Computed formation energy, mean nearest-neighbour distance and density for crystals of four elements

Using the unnamed code at the r2SCAN level, I obtained the formation energy, mean nearest-neighbour distance and density of 9 crystals of four elements, as listed below.

| crystal | structure | formation energy (eV/atom) | mean nearest-neighbour distance (Å) | density (g/cm³) |
|---|---|---|---|---|
| ZrHfIn3Au3 | Fmm2 | -0.36 | 3.0009 | 12.56 |
| LiLa2NiSb4 | P-4m2 | -0.94 | 2.9183 | 6.87 |
| BaSrNi2S6 | P-3m1 | -1.08 | 2.4670 | 4.22 |
| NiPdSiGe | Pmn2_1 | -0.36 | 2.3829 | 7.84 |
| ZrHf3Ti2N6 | C2/m | -1.89 | 2.2011 | 10.10 |
| La3Ta2N3O4 | I-4m2 | -2.55 | 2.1739 | 8.66 |
| LiAgBi2O6 | R3 | -0.97 | 2.1288 | 7.63 |
| ScPb2BiO6 | Amm2 | -1.75 | 2.1228 | 8.70 |
| La2ScTiO6 | I4/m | -3.63 | 2.1097 | 6.10 |

- I average the formation energy separately: -2.37 eV/atom for the 3 crystals that contain lanthanum, and -1.07 eV/atom for the rest.
- Crystals with a higher formation energy mostly have a larger mean nearest-neighbour distance as well.
- The tendency does not hold for LiAgBi2O6 and ZrHf3Ti2N6: although the formation energy of LiAgBi2O6 (-0.97 eV/atom) is higher than that of ZrHf3Ti2N6 (-1.89 eV/atom), the mean nearest-neighbour distance of LiAgBi2O6 (2.1288 Å) is smaller than that of ZrHf3Ti2N6 (2.2011 Å).